### Calculated lattice parameter c, band gap, formation energy and volume per atom for crystals of space group Cmc2_1 that contain arsenic

This entry lists 7 crystals of space group Cmc2_1 that contain arsenic together with their lattice parameter c, band gap, formation energy and volume per atom, which I obtained from PBE calculations in GPAW 26.7.0.

| crystal | c (Å) | band gap (eV) | formation energy (eV/atom) | volume per atom (Å³) |
|---|---|---|---|---|
| NiAs | 5.05 | 0.00 | -0.28 | 14.53 |
| Al3SbAs2 | 6.83 | 1.38 | -0.36 | 25.56 |
| Ga3AsP2 | 6.52 | 0.98 | -0.38 | 22.14 |
| Al2GaAs3 | 6.67 | 1.24 | -0.43 | 23.71 |
| Al3As2P | 6.56 | 1.81 | -0.53 | 22.65 |
| CdPb2As2 | 7.79 | 0.41 | -0.03 | 28.58 |
| Al3AsP2 | 6.47 | 1.88 | -0.58 | 21.76 |

The volume per atom ranges from 14.53 Å³ for NiAs to 28.58 Å³ for CdPb2As2. Sorted by lattice parameter c, the crystals stand in exactly the same order as sorted by volume per atom.

As a rule, band gaps from PBE fall short of the measured ones.